The table lists the calculated net spin moments per atom of 9 crystals that contain iron, obtained at the r2SCAN level with VASP 6.6.1. Before these calculations, the crystal structures had been relaxed with PBE+U. The average atomic mass came from the formula alone, not from the calculations.

```
crystal,structure,net moment per atom (μB),mean atomic mass (u)
FeNiAgF6,P4_2nm,0.333,37.4
SrCr3Fe4O12,Im-3,0.500,32.9
Cs2FeP2O7,Cc,0.000,41.3
Na2Nb4Fe2O13,C2/m,0.000,35.1
MnFeW2O8,C2/m,0.750,50.5
Fe3PbSeO8,Fdd2,0.308,44.7
LiFeBO3,Cc,0.667,20.3
CaAlFeO4,Ccc2,0.000,26.7
Sr2GaFeF9,P2_1,0.308,36.3
```

There was no obvious pattern connecting the mean atomic mass to the net spin moment per atom in this set.